Crystals of space group Cm and their calculated formation energy, effective hole mass and mean nearest-neighbour distance

For 13 crystals of space group Cm, the formation energy, effective hole mass and mean nearest-neighbour distance were obtained from PBE calculations in Quantum ESPRESSO 7.5 and are collected in the following table.

```
crystal,formation energy (eV/atom),hole mass (mₑ),mean nearest-neighbour distance (Å)
Mg2CdHgTe4,-0.59,0.23,2.83
GeSnTeS,-0.24,0.16,2.67
AlGa2InSe6,-0.54,0.82,2.47
Zn2CdSe2S,-0.69,0.24,2.44
Y2Sc3InN6,-1.44,0.40,2.30
ScAlIn2N4,-0.66,1.39,2.02
Zn4CdO5,-1.31,0.23,2.02
Ga2InN3,-0.22,0.24,2.00
Y2ScNbO7,-3.32,2.67,1.98
AlInO3,-2.10,3.02,1.92
LuAlGa2O6,-2.53,2.85,1.87
Ba3PbS2O10,-2.12,2.39,1.82
MgBeO2,-2.54,1.18,1.75
```

The largest effective hole mass in the table is found for AlInO3 (3.02 mₑ), and the smallest for GeSnTeS (0.16 mₑ). Crystals with a larger mean nearest-neighbour distance tend to have a smaller effective hole mass.

A deviation is observed for AlGa2InSe6 compared with Zn4CdO5. Its mean nearest-neighbour distance is larger (2.47 Å against 2.02 Å), but its effective hole mass (0.82 mₑ) is larger than that of Zn4CdO5 (0.23 mₑ). An additional counterexample is provided by Y2ScNbO7 relative to MgBeO2. The larger mean nearest-neighbour distance is found for Y2ScNbO7 (1.98 Å, as opposed to 1.75 Å), while the effective hole mass of Y2ScNbO7, at 2.67 mₑ, is larger than that of MgBeO2 at 1.18 mₑ. When the crystals are grouped, the 6 that contain oxygen show a mean effective hole mass of 2.06 mₑ, while the remainder show 0.50 mₑ. For ScAlIn2N4 and Ga2InN3, the mean nearest-neighbour distance is practically identical, at 2.02 Å and 2.00 Å, whereas the effective hole mass differs markedly, at 1.39 mₑ and 0.24 mₑ. Calculations of this kind do not establish whether all of these crystals can be made, and some of them exist only on paper.